VASP 6.6.1 calculations with r2SCAN+rVV10 gave the minimum direct gap, electron affinity and ionisation energy of the 8 sheets that contain sulfur set out in the table. The geometries used here come from an earlier relaxation with PBE+D3(BJ).

```
crystal                    form  minimum direct gap (eV)  electron affinity (eV)  ionisation energy (eV)
Bi2Se2S                2 layers                    0.749                    5.07                   5.816
SnS2      turned 180°, S over S                    2.005                    5.33                   7.067
GeS2                   2 layers                    1.885                    4.27                   5.908
MoS2         parallel, S over S                    1.891                    4.23                   5.899
TiSn2S6                2 layers                    1.194                    5.92                   6.706
PtS2                   4 layers                    1.121                    5.00                   5.520
HfS2                   4 layers                    2.221                    5.24                   6.612
ZrS2     turned 180°, S over Zr                    1.959                    5.38                   6.720
```

Taken across the table, the crystals with the larger minimum direct gap mostly show the higher ionisation energy too. It does not hold for MoS2 against TiSn2S6: minimum direct gap 1.891 eV against 1.194 eV, but ionisation energy 5.899 eV against 6.706 eV, so the ionisation energy of MoS2 is lower. HfS2 and ZrS2 also break the pattern. Although HfS2 has a larger minimum direct gap than ZrS2 (2.221 eV and 1.959 eV respectively), its ionisation energy is lower: 6.612 eV, compared with 6.720 eV. Minimum direct gap runs from 0.749 eV for Bi2Se2S up to 2.221 eV for HfS2.